**Calculated minimum direct gap and effective electron mass for crystals that contain germanium**

We report the minimum direct gap and effective electron mass of 9 crystals that contain germanium. All values were computed with PBE+D3(BJ) in GPAW 26.7.0. We used structures relaxed previously with PBEsol.

| crystal | structure | minimum direct gap (eV) | electron mass (mₑ) |
|---|---|---|---|
| SiGe5N8 | F-43m | 2.0 | 0.4 |
| In2SiGeO7 | Cm | 2.6 | 0.3 |
| InAgGe2O6 | R-3 | 1.1 | 0.3 |
| GeSnSe4 | I-4 | 1.2 | 0.2 |
| Ge3Sn3N8 | R-3m | 1.0 | 0.1 |
| SiGeSn2O8 | I-4 | 1.5 | 0.2 |
| Li8SiGeO8 | Amm2 | 4.7 | 0.7 |
| SiGe5N8 | R-3m | 2.2 | 0.4 |
| Si3Ge3N8 | P-6 | 3.3 | 0.4 |

We observe a positive trend between the effective electron mass and the minimum direct gap. Exceptions may occur. SiGe5N8 (F-43m) and In2SiGeO7 run against this trend. SiGe5N8 (F-43m) has the larger effective electron mass (0.4 mₑ against 0.3 mₑ). Yet its minimum direct gap is smaller (2.0 eV against 2.6 eV).

Averaged over the 6 crystals that contain silicon, the minimum direct gap is 2.7 eV. The other crystals give a mean of 1.1 eV. The minimum direct gap spans from 1.0 eV for Ge3Sn3N8 to 4.7 eV for Li8SiGeO8.